### Crystals that contain gallium: net spin moment per atom, formation energy and volume per atom

The table gives net spin moment per atom, formation energy and volume per atom for 10 crystals that contain gallium, calculated with PBE in VASP 6.6.1.

```
crystal       structure  net moment per atom (μB)  formation energy (eV/atom)  volume per atom (Å³)
Lu4Al6Ga6Co       Im-3m                     0.000                      -0.478                  17.9
Mg3Ga7Fe2          C2/c                     0.000                      -0.177                  17.1
GdAlGa2O6            Cm                     0.700                      -2.439                  12.1
La2MnGa10        I4/mmm                     0.000                      -0.397                  19.9
Sr3Ga4Co4         I-43m                     0.147                      -0.249                  19.7
MnGa3Ru           P-4c2                     0.705                      -0.006                  16.1
HfCr6Ga6           Immm                     0.000                      -0.102                  14.3
Ga2Cd2Co       I4_1/amd                     0.000                       0.053                  18.7
CrGa5Fe4Co10       R-3m                     1.160                      -0.206                  11.7
ZrMn6Ga6           Immm                     0.685                      -0.195                  14.1
```

Net spin moment per atom and volume per atom tend to move in opposite directions in this table. The tendency fails for Sr3Ga4Co4 and Mg3Ga7Fe2: net spin moment per atom 0.147 μB against 0.000 μB, volume per atom 19.7 Å³ against 17.1 Å³. The crystal with the larger net spin moment per atom, Sr3Ga4Co4, has the larger volume per atom. Of all entries, La2MnGa10 has the largest volume per atom (19.9 Å³) and CrGa5Fe4Co10 the smallest (11.7 Å³). GdAlGa2O6 and MnGa3Ru have nearly the same net spin moment per atom, 0.700 μB and 0.705 μB, but clearly different volumes per atom, 12.1 Å³ and 16.1 Å³.